Using Quantum ESPRESSO with PBEsol, the maximum atomic spin moment and maximum gap near the Fermi level of 19 nitrogen-doped crystals were calculated, and they are listed in the following table.

| crystal | crystal structure | defect | max. spin moment of an atom (μB) | max. gap near the Fermi level (eV) |
|---|---|---|---|---|
| In2CdO4 | spinel | N-doped, cell of 28 atoms | 0.5 | 0.3 |
| ZnCr2O4 | spinel | N-doped, cell of 28 atoms | 2.3 | 0.4 |
| CsO | Immm | N-doped, cell of 32 atoms | 0.3 | 0.5 |
| ZnHgSeSO8 | Pm | N-doped, cell of 24 atoms | 0.6 | 0.6 |
| KLaTi2O6 | Pmm2 | N-doped, cell of 40 atoms | 0.5 | 0.9 |
| K2O | antifluorite | N-doped, cell of 24 atoms | 0.8 | 1.1 |
| In2PO5 | P-1 | N-doped, cell of 32 atoms | 0.1 | 1.1 |
| VO2 | Pnma | N-doped, cell of 24 atoms | 0.7 | 1.1 |
| HfTi3O8 | C222 | N-doped, cell of 36 atoms | 0.5 | 1.1 |
| SrTiO3 | P4/mmm | N-doped, +1% biaxial strain in the (001) plane, cell of 30 atoms | 0.5 | 1.1 |
| BaSrTi2O6 | I4mm | N-doped, cell of 40 atoms | 0.5 | 1.2 |
| KTaO3 | cubic perovskite | N-doped, cell of 40 atoms | 0.5 | 1.4 |
| Mg3ZnO4 | Pmm2 | N-doped, cell of 32 atoms | 0.4 | 1.8 |
| MgZnO2 | R-3m | N-doped, −3% biaxial strain in the (0001) plane, cell of 28 atoms | 0.4 | 2.4 |
| HfTiO4 | Pmn2_1 | N-doped, cell of 24 atoms | 0.5 | 2.6 |
| LiNbO3 | R-3 | N-doped, cell of 40 atoms | 0.6 | 2.6 |
| Al2O3 | R3m | N-doped, cell of 35 atoms | 0.5 | 2.9 |
| Ba3Hf2SnO9 | P-3m1 | N-doped, cell of 30 atoms | 0.6 | 3.0 |
| SiO2 | C2 | N-doped, cell of 24 atoms | 0.5 | 4.1 |

Among these crystals, the maximum gap near the Fermi level is largest for N-doped SiO2 (4.1 eV) and smallest for N-doped In2CdO4 (0.3 eV). In this table, the maximum atomic spin moment and the maximum gap near the Fermi level show no clear relation.